Computed density, mean nearest-neighbour distance and formation energy across crystals of space group Cm

We ran PBE calculations in SIESTA for 11 crystals of space group Cm, and the table shows the resulting density, mean nearest-neighbour distance and formation energy.

```
crystal,density (g/cm³),mean nearest-neighbour distance (Å),formation energy (eV/atom)
AlIn5Sb6,5.15,2.822,-0.139
Zn3Cd5Te8,5.37,2.776,-0.372
Al5In3Bi2Sb4P2,4.88,2.615,-0.115
Zr4Ti2NbMoSi8,5.52,2.546,-0.735
Ta2AlCo8Ir,11.78,2.537,-0.226
GaInSbP,4.93,2.534,-0.183
ZrHf5AlGaN2,10.90,2.371,-1.070
Y2Sc3InN6,5.47,2.291,-1.651
AlGa3As2N2,4.90,2.105,-0.219
Sc2AlInO6,4.24,1.938,-2.917
HfIn2GeO7,6.07,1.920,-2.021
```

If you sort by mean nearest-neighbour distance, AlIn5Sb6 comes out on top with 2.822 Å, while HfIn2GeO7 sits at the bottom with 1.920 Å. There is a general trend in the table for the formation energy to be higher where the mean nearest-neighbour distance is larger. An example that goes the other way: the mean nearest-neighbour distance of Zn3Cd5Te8 (2.776 Å) is larger than that of GaInSbP (2.534 Å), and still Zn3Cd5Te8 has a lower formation energy, −0.372 eV/atom compared with −0.183 eV/atom.